Computed band gap, formation energy and mean nearest-neighbour distance in crystals of three elements

This table summarizes calculated values of band gap, formation energy and mean nearest-neighbour distance for 9 crystals of three elements. Each value comes from MS2, as implemented in GPAW 26.7.0.

| crystal | band gap (eV) | formation energy (eV/atom) | mean nearest-neighbour distance (Å) |
|---|---|---|---|
| Li3Cl2F (I4/mmm) | 6.761 | -2.1712 | 2.12 |
| Na3Cl2F (I4/mmm) | 5.594 | -2.1075 | 2.48 |
| YHF2 (P4/mmm) | 4.720 | -2.8217 | 2.15 |
| NaLi3H4 (Pm-3m) | 3.983 | -0.3979 | 2.12 |
| PbZrO3 (cubic perovskite) | 2.404 | -2.4769 | 2.24 |
| Al2GaP3 (I-4m2) | 1.970 | -0.6513 | 2.37 |
| TiGaAu (half-Heusler) | 0.639 | -0.4521 | 2.61 |
| CuAgCl2 (R3m) | 0.401 | -0.3023 | 2.36 |
| VAlRe2 (F-43m) | 0.000 | -0.1055 | 2.63 |

In most cases, a crystal with a larger band gap than another has a lower formation energy. An example of an exception is provided by Li3Cl2F and YHF2. The band gap is larger for Li3Cl2F (6.761 eV) than for YHF2 (4.720 eV), but the formation energy is higher for Li3Cl2F, at -2.1712 eV/atom against -2.8217 eV/atom. The comparison of Na3Cl2F with PbZrO3 gives a further case of this kind. With a band gap of 5.594 eV, Na3Cl2F lies above PbZrO3 at 2.404 eV, and still its formation energy (-2.1075 eV/atom) is higher than that of PbZrO3 (-2.4769 eV/atom). For the 3 entries that contain fluorine, the mean band gap comes to 5.692 eV. The other entries average 1.566 eV.